Below are the net spin moment per atom and mean nearest-neighbour distance of 6 crystals that contain oxygen. None of these numbers are measured. They come from PBEsol calculations done in Quantum ESPRESSO 7.5. Keep in mind that the average atomic mass is simply worked out from the formula and involves no calculation of the crystal.

```
crystal           mean atomic mass (u)  net moment per atom (μB)  mean nearest-neighbour distance (Å)
Mg2Mn3O8 (C2/m)                   26.3                       0.7                                1.898
ScFeO3 (P4mm)                     29.8                       1.0                                1.922
MgFe2O3 (I4/mmm)                  30.7                       1.3                                2.093
HfV3O8 (P-4m2)                    38.3                       0.2                                1.912
HfTi2WO8 (P2)                     48.8                       0.1                                1.959
La2FeBiO6 (R-3)                   63.9                       0.5                                2.123
```

La2FeBiO6 has the largest mean nearest-neighbour distance, at 2.123 Å, while Mg2Mn3O8 has the smallest, at 1.898 Å. On the whole, the mean atomic mass rises along with the mean nearest-neighbour distance: where the mean nearest-neighbour distance is larger, the mean atomic mass is usually higher too. An example that does not fit is ScFeO3 against HfV3O8: 1.922 Å against 1.912 Å in mean nearest-neighbour distance, but 29.8 u against 38.3 u in mean atomic mass, so the mean atomic mass of ScFeO3 is lower.